# Calculated minimum direct gap and effective hole mass of crystals of two elements

This page collects calculated minimum direct gap and effective hole mass for 8 crystals of two elements. The calculations used PBE as implemented in Elk. The crystal structures were relaxed beforehand with r2SCAN. Mean atomic masses come directly from the formulas, not from the calculations.

| crystal | structure | minimum direct gap (eV) | mean atomic mass (u) | hole mass (mₑ) |
|---|---|---|---|---|
| Li2O | antifluorite | 5.498 | 9.96 | 1.361 |
| MgO | rock salt | 4.861 | 20.15 | 0.863 |
| SiC | zinc blende | 4.551 | 20.05 | 0.495 |
| KBr | rock salt | 4.429 | 59.50 | 1.358 |
| KI | rock salt | 3.940 | 83.00 | 1.071 |
| RbI | rock salt | 3.848 | 106.18 | 1.174 |
| SnC | zinc blende | 0.742 | 65.36 | 0.176 |
| SiGe | wurtzite | 0.475 | 50.36 | 0.171 |

Crystals with a larger minimum direct gap mostly have a lower mean atomic mass. The tendency does not hold for KI and SiGe. With a minimum direct gap of 3.940 eV against 0.475 eV, KI still has a mean atomic mass of 83.00 u, which is higher than the 50.36 u of SiGe. At the two ends of the minimum direct gap range are Li2O, with 5.498 eV, and SiGe, with 0.475 eV.